We calculated the band gap, mean nearest-neighbour distance and density of 9 crystals of space group P-43m with RPBE in SIESTA, and the results are listed below.

| crystal | band gap (eV) | mean nearest-neighbour distance (Å) | density (g/cm³) |
|---|---|---|---|
| Zr4Co4BiSb3 | 1.0 | 2.6656 | 8.3 |
| Ga3InSb4 | 0.0 | 2.7714 | 5.1 |
| In4AsN3 | 0.0 | 2.3217 | 6.0 |
| Hg4TeSe3 | 0.0 | 2.7472 | 7.5 |
| SiSn3C4 | 1.7 | 2.0553 | 5.9 |
| In4AsP3 | 0.2 | 2.6309 | 4.6 |
| Zr4Co4Sb3As | 1.1 | 2.6259 | 7.6 |
| In4Sb3As | 0.0 | 2.8195 | 5.2 |
| Hg4Te3Se | 0.0 | 2.7986 | 7.4 |

As a rule of thumb, the mean nearest-neighbour distance tends to be smaller where the band gap is larger. There are exceptions. Not all crystals follow this pattern. The band gap is larger for Zr4Co4BiSb3 (1.0 eV) than for In4AsN3 (0.0 eV), whereas the mean nearest-neighbour distance of Zr4Co4BiSb3 (2.6656 Å) is larger than that of In4AsN3 (2.3217 Å). The mean nearest-neighbour distance ranges from 2.0553 Å for SiSn3C4 up to 2.8195 Å for In4Sb3As. RPBE usually gives volumes slightly larger than measured, and so densities slightly too low.